Status of the band gaps calculations for crystals that contain selenium

In this round I calculated band gaps for 10 crystals that contain selenium using FLEUR with PBEsol, and I list the values here. Mean atomic masses follow from the formulas alone. They are not output of the calculations.

```
crystal,structure,mean atomic mass (u),band gap (eV)
LiAlSe2,R3m,47.97,0.78
BiSe,rock salt,143.98,0.00
Bi4Se3,R-3m,153.26,0.00
Ni2SeS,P-6m2,57.10,0.00
NiSe,NiAs type,68.83,0.00
NaCrSe2,R-3m,58.23,0.75
ZrHfSe4,P-4m2,97.60,0.17
FeSeS,P2/m,55.63,0.43
PtTeSe,P3m1,133.88,0.00
InTlSe2,I4/mcm,119.29,0.40
```

Broadly, a crystal with a higher mean atomic mass has a smaller band gap in these results. The trend fails for InTlSe2 and Ni2SeS. InTlSe2 leads in mean atomic mass, 119.29 u to 57.10 u, and yet its band gap of 0.40 eV is larger than the 0.00 eV of Ni2SeS. I compared Ni2SeS and NaCrSe2, whose mean atomic mass is almost the same at 57.10 u and 58.23 u. Their band gap, however, is clearly different, 0.00 eV for the first and 0.75 eV for the second.